Crystals of space group R3 compared by lattice parameter a, Young's modulus, Debye temperature and density

The table below lists the lattice parameter a, Young's modulus, Debye temperature and density of 6 crystals of space group R3, all calculated with HSE06 in the unnamed plane-wave code.

| crystal | a (Å) | Young's modulus (GPa) | elastic Debye temperature (K) | density (g/cm³) |
|---|---|---|---|---|
| HfZn2SiO6 | 5.0547 | 291 | 610.5 | 7.224 |
| Nb3V3CoRh | 6.8907 | 263 | 469.8 | 8.469 |
| GdGa3O6 | 5.2066 | 195 | 485.1 | 7.160 |
| Al3Co4Si | 6.3818 | 285 | 623.1 | 6.325 |
| Gd3GaO6 | 5.6704 | 155 | 382.9 | 7.800 |
| ZnCdSn2O6 | 5.3898 | 217 | 496.5 | 7.181 |

Of the crystals in the table, Al3Co4Si has the highest Debye temperature, 623.1 K, and Gd3GaO6 has the lowest, 382.9 K. Compare the Debye temperature with the Young's modulus: where one is higher, the other is usually higher too. GdGa3O6 and Nb3V3CoRh go against this. The Debye temperature is higher for GdGa3O6 (485.1 K) than for Nb3V3CoRh (469.8 K), whereas the Young's modulus of GdGa3O6, 195 GPa, is lower than that of Nb3V3CoRh, 263 GPa.